Calculated change in volume per atom, distance to the site's neighbours and maximum gap near the Fermi level of point defects in crystals that contain selenium

We calculated the change in volume per atom, distance to the site's neighbours and maximum gap near the Fermi level of 9 point defects in crystals that contain selenium with PBEsol, using GPAW 26.7.0, and the results are listed below.

```
crystal    crystal structure                                           defect  change in volume (%)  mean distance to neighbours (Å)  max. gap near the Fermi level (eV)
CdSe                wurtzite                                         12.5% Be                 −5.90                           2.3026                                0.77
Cd3SeS2               Cmc2_1                                         16.7% Al                 −0.75                           2.3643                                0.98
Zn2SeS                 P-4m2  25% Al, +0.5% biaxial strain in the (001) plane                  2.40                           2.3790                                1.57
MgSc2Se4            I4_1/amd                       Cl-doped, cell of 28 atoms                 −0.60                           2.7299                                1.07
ScCuSe2                I-42d                                           25% Cd                  0.15                           2.6210                                1.24
Zn8Se3S5                P3m1                                            20% P                  0.15                           2.3547                                0.53
ZnCdTeSe                Pmm2                                         12.5% Bi                  1.58                           2.7249                                0.34
K3BaSe2Cl             P4/mmm                        I-doped, cell of 28 atoms                  2.14                           3.3813                                1.04
K4TeSe                  R-3m                                          14.3% I                  2.90                           3.6196                                1.87
```

Among these crystals, K4TeSe with 14.3% I has the largest change in volume per atom (2.90 %) and CdSe with 12.5% Be the smallest (−5.90 %). On the whole, a larger change in volume per atom goes with a larger distance to the site's neighbours in this table. Expect some exceptions. Not every pair follows this. For Zn2SeS with 25% Al the change in volume per atom is 2.40 % and the distance to the site's neighbours is 2.3790 Å. For Cl-doped MgSc2Se4 they are −0.60 % and 2.7299 Å. So the larger change in volume per atom here comes with the smaller distance to the site's neighbours. Crystals that contain cadmium (3 of them) have a mean change in volume per atom of −1.69 %, whereas the other crystals average 1.19 %.